Here are 8 films with (11-20) faces that contain phosphorus, each with its band gap, ionisation energy and electron affinity. The numbers come from calculations with HSE06@PBE, run in GPAW 26.7.0. These calculations start from structures relaxed with PBEsol.

| crystal | crystal structure | film | band gap (eV) | ionisation energy (eV) | electron affinity (eV) |
|---|---|---|---|---|---|
| AlBP2(11-20) | P3m1 | 13.9 Å | 1.171 | 5.0 | 3.797 |
| AlInAsP(11-20) | R3m | 16.3 Å | 1.520 | 5.4 | 3.831 |
| In3AsP2(11-20) | P3m1 | 8.4 Å | 1.744 | 5.5 | 3.750 |
| Al2Ga4SbAsP4(11-20) | – | 8 Å, As at the surface | 1.582 | 5.5 | 3.938 |
| In2AsP(11-20) | P3m1 | 8.4 Å | 1.885 | 5.6 | 3.697 |
| Al2InAsP2(11-20) | P3m1 | 6.0 Å | 1.112 | 5.8 | 4.699 |
| Ga2AsP(11-20) | P3m1 | 3.9 Å | 2.578 | 6.1 | 3.496 |
| GaP(11-20) | wurtzite | 5.7 Å | 1.754 | 6.1 | 4.354 |

As a rule, the band gap is smaller where the electron affinity is larger. The tendency does not hold for GaP(11-20) and AlBP2(11-20). Of the two, GaP(11-20) has the larger electron affinity, at 4.354 eV compared with 3.797 eV. But its band gap of 1.754 eV is larger than the 1.171 eV of AlBP2(11-20).